# Calculated outward shift of the neighbours and defect formation energy of point defects in crystals that contain carbon

Calculated values of outward shift of the neighbours and defect formation energy for 13 point defects in crystals that contain carbon are collected in the table. All calculations used PET-MAD-S 1.6 and were run in UPET.

| crystal | crystal structure | defect | mean outward shift of neighbours (Å) | defect formation energy (eV) |
|---|---|---|---|---|
| Si4SnC | Imm2 | Si-on-C antisite, cell of 30 atoms | 0.3 | -1.31 |
| Si3C | P3m1 | Si vacancy (next to 1 C), cell of 35 atoms | 0.2 | -0.51 |
| Si3GeSnC3 | P3m1 | C vacancy (site 1 of 3), −1.5% biaxial strain in the (0001) plane, cell of 31 atoms | -0.3 | 0.02 |
| Si5GeSnC5 | Cm | Si vacancy (site 5 of 5), cell of 35 atoms | 0.0 | 0.79 |
| Si3GeC2 | C222 | Ge-on-Si antisite (next to 3 C and 1 Ge), cell of 24 atoms | 0.1 | 0.85 |
| Hf2CN | P-3m1 | C vacancy, cell of 35 atoms | 0.1 | 1.69 |
| Nb2CN | R-3m | Nb vacancy, cell of 27 atoms | 0.0 | 2.45 |
| TiSiC2 | P6_3mc | Si-on-C antisite (next to 3 Si and 1 Ti), cell of 32 atoms | 0.3 | 2.71 |
| Ta4Nb4CN3 | P3m1 | N vacancy (site 2 of 3), cell of 47 atoms | 0.0 | 3.08 |
| Hf4CN3 | Cmmm | Hf vacancy (next to 2 C and 4 N), cell of 31 atoms | 0.1 | 3.49 |
| SiGeC | P3m1 | C-on-Ge antisite (next to 4 C), cell of 24 atoms | -0.3 | 3.93 |
| Zr2InC | P6_3/mmc | Zr vacancy, cell of 31 atoms | 0.1 | 4.68 |
| SiC | wurtzite | Si-on-C antisite, cell of 36 atoms | 0.2 | 5.36 |

The defect formation energy ranges from -1.31 eV for the Si-on-C antisite in Si4SnC to 5.36 eV for the Si-on-C antisite in SiC. Ranked by defect formation energy, the crystals show no orderly sequence in outward shift of the neighbours. Averaged over the 3 crystals that contain tin, the defect formation energy is -0.17 eV, against 2.77 eV for the rest. Energies are for neutral defects, with the pure elements as the source and sink of exchanged atoms.